Results for crystals of space group P2/m that contain nitrogen: lattice parameter b and mean nearest-neighbour distance

We computed lattice parameter b and mean nearest-neighbour distance with PBEsol in VASP for 13 crystals of space group P2/m that contain nitrogen, and the table gives the results.

| crystal | b (Å) | mean nearest-neighbour distance (Å) |
|---|---|---|
| Y3Sc2InN6 | 3.3335 | 2.320 |
| Y2AlInN4 | 3.3238 | 2.250 |
| Sc5InN6 | 3.1907 | 2.227 |
| YSc4GaN6 | 3.1869 | 2.220 |
| ZrHf2MoN4 | 3.1683 | 2.210 |
| Sc2AlIn3N6 | 3.1945 | 2.204 |
| Sc5GaN6 | 3.1372 | 2.199 |
| Sc5AlN6 | 3.1199 | 2.186 |
| HfTi2NbN4 | 3.0554 | 2.144 |
| HfTi2N3 | 3.0572 | 2.138 |
| Hf3Ti5N8 | 3.0659 | 2.133 |
| ScAl2InN4 | 3.0580 | 2.108 |
| V2PNO | 2.5461 | 2.024 |

For the mean nearest-neighbour distance, the extremes are Y3Sc2InN6 (2.320 Å) and V2PNO (2.024 Å). As a rule, crystals with a larger lattice parameter b here also have a larger mean nearest-neighbour distance, though not every pair follows it. Look at Sc2AlIn3N6 and YSc4GaN6 to see that the rule is not strict: Sc2AlIn3N6 has a larger lattice parameter b (3.1945 Å against 3.1869 Å), but a smaller mean nearest-neighbour distance (2.204 Å against 2.220 Å). Likewise, when we compare Hf3Ti5N8 with HfTi2NbN4, we see a larger lattice parameter b for Hf3Ti5N8 (3.0659 Å vs. 3.0554 Å) together with a smaller mean nearest-neighbour distance (2.133 Å vs. 2.144 Å). Look at Sc5AlN6 2.186 Å, Sc5GaN6 2.199 Å, Sc5InN6 2.227 Å: a single element moves down its group, and the mean nearest-neighbour distance goes up every time.